This brief covers 8 crystals that contain lead. Their band gaps, as listed in the table, were calculated with revPBE in GPAW. The geometries were not optimised in these runs but taken from relaxations performed with rev-vdW-DF2. Mean atomic mass is included as a quantity fixed by the formula, independent of the calculations.

\begin{tabular}{lrrr}
\hline
crystal & structure & mean atomic mass (u) & band gap (eV) \\
\hline
PbSe & Cmcm & 143.09 & 0.79 \\
Pb8Se7S & Pmmm & 140.15 & 0.35 \\
Ge5PbC2 & P3m1 & 74.30 & 0.00 \\
GePb8C7 & P3m1 & 113.39 & 0.00 \\
GeSnPb2C2 & P3m1 & 104.96 & 0.00 \\
PbSe & rock salt & 143.09 & 0.38 \\
GePb6C5 & P3m1 & 114.66 & 0.00 \\
PbSe & zinc blende & 143.09 & 0.70 \\
\hline
\end{tabular}

Averaged over the 4 crystals that contain selenium, the band gap is 0.55 eV. For the remaining crystals the mean is 0.00 eV. The table shows a tendency for band gap and mean atomic mass to increase together: where the band gap is larger, the mean atomic mass is mostly higher. Measured band gaps are usually larger than those calculated with revPBE.